**Overview of the calculated density of states at the Fermi level, bulk modulus and Young's modulus of crystals that contain molybdenum**

Listed below are the density of states at the Fermi level, bulk modulus and Young's modulus of 12 crystals that contain molybdenum, as calculated with PBE in the unnamed plane-wave code.

| crystal | DOS at the Fermi level (states/eV per atom) | bulk modulus (GPa) | Young's modulus (GPa) |
|---|---|---|---|
| NbNiMo2 (Heusler) | 1.7 | 209.3 | 117.7 |
| Nb2NiWMo4 (P4/mmm) | 1.2 | 226.0 | 226.7 |
| TiMo (Cmmm) | 1.2 | 175.8 | 118.2 |
| TiNbMo2 (Heusler) | 1.2 | 192.5 | 115.2 |
| InMo (CsCl type) | 1.0 | 146.4 | 119.7 |
| MoSb (CsCl type) | 0.9 | 161.4 | 217.8 |
| FeMo (CsCl type) | 0.9 | 217.0 | 177.2 |
| NbMo (Cmmm) | 0.6 | 215.1 | 198.7 |
| WMoO4 (Cmmm) | 0.3 | 273.8 | 367.8 |
| MoO2 (P4_2/mnm) | 0.2 | 232.8 | 249.0 |
| MoSiGe (I4mm) | 0.1 | 180.6 | 351.7 |
| WMoO6 (P4/mmm) | 0.0 | 222.2 | 306.0 |

Crystals with a higher Young's modulus tend to have a lower density of states at the Fermi level. The tendency does not hold for Nb2NiWMo4 and FeMo. With a Young's modulus of 226.7 GPa, Nb2NiWMo4 exceeds FeMo (177.2 GPa), but its density of states at the Fermi level, 1.2 states/eV per atom, is higher than that of FeMo, 0.9 states/eV per atom. For the remaining crystals the mean density of states at the Fermi level is 1.0 states/eV per atom, whereas for the 3 crystals that contain oxygen it is 0.2 states/eV per atom.